Calculated maximum atomic spin moments for crystals of three elements

This table holds calculated values of the maximum atomic spin moments for 11 crystals of three elements. The calculations were done in VASP at the PW91 level. The mean atomic mass follows from the formula and does not depend on the calculations.

| crystal | mean atomic mass (u) | max. spin moment of an atom (μB) |
|---|---|---|
| MnWF6 (R-3) | 44.10 | 4.477 |
| Mn3GaC (Pm-3m) | 49.31 | 1.356 |
| NbAlCo2 (P4/mmm) | 59.44 | 0.742 |
| CsMn2P2 (I4/mmm) | 60.95 | 1.779 |
| MnZnSe2 (R3m) | 69.56 | 4.272 |
| FePbO2 (P4/mmm) | 73.76 | 3.440 |
| Ti6AgAu (Fm-3m) | 74.01 | 0.000 |
| MnCdSe2 (R3m) | 81.32 | 4.290 |
| FeCu5Sn6 (R-3) | 90.49 | 1.629 |
| MnHgSe2 (R3m) | 103.37 | 4.267 |
| VOs2Si (Heusler) | 114.87 | 0.808 |

Among these crystals, MnWF6 has the largest maximum atomic spin moment, at 4.477 μB, and Ti6AgAu the smallest maximum atomic spin moment, at 0.000 μB. Knowing the mean atomic mass of a crystal here tells us little about its maximum atomic spin moment. For MnZnSe2 4.272 μB, MnCdSe2 4.290 μB, MnHgSe2 4.267 μB, which differ only in one element from the same group, there is no consistent rise or fall in the maximum atomic spin moment.